Calculated formation energy and minimum direct gap for crystals that contain antimony

This table holds formation energy and minimum direct gap for 14 crystals that contain antimony, each obtained from PBE calculations run in VASP 6.6.1.

\begin{tabular}{lrrr}
\hline
crystal & structure & formation energy (eV/atom) & minimum direct gap (eV) \\
\hline
LiSbTe2 & R-3m & -0.45 & 0.77 \\
Al6Sb3As2P & P31m & -0.29 & 0.23 \\
K2NbSbO6 & Fm-3m & -2.06 & 2.04 \\
Al3GaSb2P2 & P-4m2 & -0.33 & 0.79 \\
Na3BiSbCl9 & P3m1 & -1.25 & 2.79 \\
LaTiSbO6 & P312 & -2.63 & 2.99 \\
Al2Ga2InSb5 & Cm & -0.15 & 0.20 \\
Al10SbAsP8 & Pm & -0.54 & 0.45 \\
Al6GaBSb8 & P-42m & -0.05 & 0.54 \\
VSn2SbO6 & Amm2 & -1.59 & 1.27 \\
Al2Ga3SbN6 & Cm & -0.45 & 0.62 \\
Pb2SbI & P3m1 & -0.28 & 0.63 \\
Ga10SbAsP8 & Pm & -0.36 & 0.26 \\
AlSbO4 & P6\_3mc & -1.84 & 2.51 \\
\hline
\end{tabular}

A higher formation energy tends to go with a smaller minimum direct gap in this set. Counterexample: Al3GaSb2P2, formation energy −0.33 eV/atom, minimum direct gap 0.79 eV, against Al10SbAsP8, formation energy −0.54 eV/atom, minimum direct gap 0.45 eV. The formation energy is higher for Al3GaSb2P2, the minimum direct gap larger. The same holds for Al6GaBSb8 and Al6Sb3As2P. With −0.05 eV/atom, Al6GaBSb8 has a higher formation energy than Al6Sb3As2P at −0.29 eV/atom, but its minimum direct gap of 0.54 eV is larger than the value of 0.23 eV found for Al6Sb3As2P. The formation energy is highest for Al6GaBSb8 at −0.05 eV/atom and lowest for LaTiSbO6 at −2.63 eV/atom.